For 9 crystals of space group P-4m2, the table gives effective electron mass and band gap as calculated with PBEsol in Quantum ESPRESSO 7.5.

| crystal | electron mass (mₑ) | band gap (eV) |
|---|---|---|
| In6AsP5 | 0.03 | 0.4 |
| Al6AsP5 | 0.31 | 1.3 |
| AlGa2InAs4 | 0.03 | 0.4 |
| Zr3TiO8 | 1.22 | 2.3 |
| Zr2HfSiO8 | 0.40 | 1.8 |
| ZrGeO4 | 0.26 | 1.1 |
| ScBN2 | 0.66 | 0.5 |
| Al3CuP2Se2 | 0.40 | 0.9 |
| CdPbTe2 | 0.23 | 0.5 |

On average, the band gap is 1.7 eV for the 3 crystals that contain zirconium and 0.7 eV for the others. The effective electron mass and the band gap tend to rise together: a crystal whose effective electron mass is larger usually has a larger band gap. Against the trend, the band gap of ScBN2 (0.5 eV) is smaller than that of Al6AsP5 (1.3 eV), even though the effective electron mass of ScBN2 is larger, 0.66 mₑ against 0.31 mₑ.